Calculations with PBEsol in VASP gave the minimum direct gap, effective electron mass and formation energy of 15 crystals that contain oxygen. The table shows the results. The mean atomic mass comes from the chemical formula, not from the calculations.

```
crystal              minimum direct gap (eV)  electron mass (mₑ)  mean atomic mass (u)  formation energy (eV/atom)
Cs2O (R-3m)                             1.49                 0.4                 93.94                      -1.089
LiCo2CuO4 (C2/m)                        0.60                 0.7                 31.54                      -1.156
SiGePb2O8 (P3)                          1.35                 0.5                 53.59                      -1.366
Cs2GePbO4 (C2)                          2.55                 1.2                 76.21                      -1.543
AlGa3Cu4O8 (P-3m1)                      1.82                 0.6                 38.65                      -1.587
In8SiGeO16 (P-1)                        1.14                 0.2                 49.05                      -1.676
SiGe2SnO8 (P3)                          2.94                 0.5                 35.00                      -1.871
HfSnPb2O6 (R3m)                         2.97                 0.3                 80.76                      -2.129
Mg2SnO4 (P-3m1)                         2.03                 0.3                 33.05                      -2.178
Li8ZrSnO8 (Amm2)                        3.22                 0.7                 21.86                      -2.201
Zr2AlAuO6 (Pmm2)                        1.42                 0.7                 50.24                      -2.472
BaSrHfSnO6 (P4/mmm)                     2.21                 0.4                 61.81                      -2.917
MgHfO3 (Cmce)                           3.45                 0.6                 50.16                      -3.241
Ba2SrZr3O9 (Pmm2)                       3.43                 0.6                 52.00                      -3.404
Zr2HfO6 (P-3m1)                         3.69                 0.8                 50.77                      -3.555
```

Crystals with a larger minimum direct gap mostly have a lower formation energy. Cs2GePbO4 and Zr2AlAuO6 go against this trend. Cs2GePbO4 has the larger minimum direct gap of the two, 2.55 eV against 1.42 eV. Yet its formation energy is higher: -1.543 eV/atom against -2.472 eV/atom. Cs2O and In8SiGeO16 are another exception. Cs2O has the larger minimum direct gap, with 1.49 eV against 1.14 eV. Yet its formation energy is higher than that of In8SiGeO16, with -1.089 eV/atom against -1.676 eV/atom. The smallest minimum direct gap belongs to LiCo2CuO4 (0.60 eV). The largest belongs to Zr2HfO6 (3.69 eV). A mean minimum direct gap of 3.08 eV holds for the 4 crystals that contain hafnium. The other crystals have a mean minimum direct gap of 2.00 eV.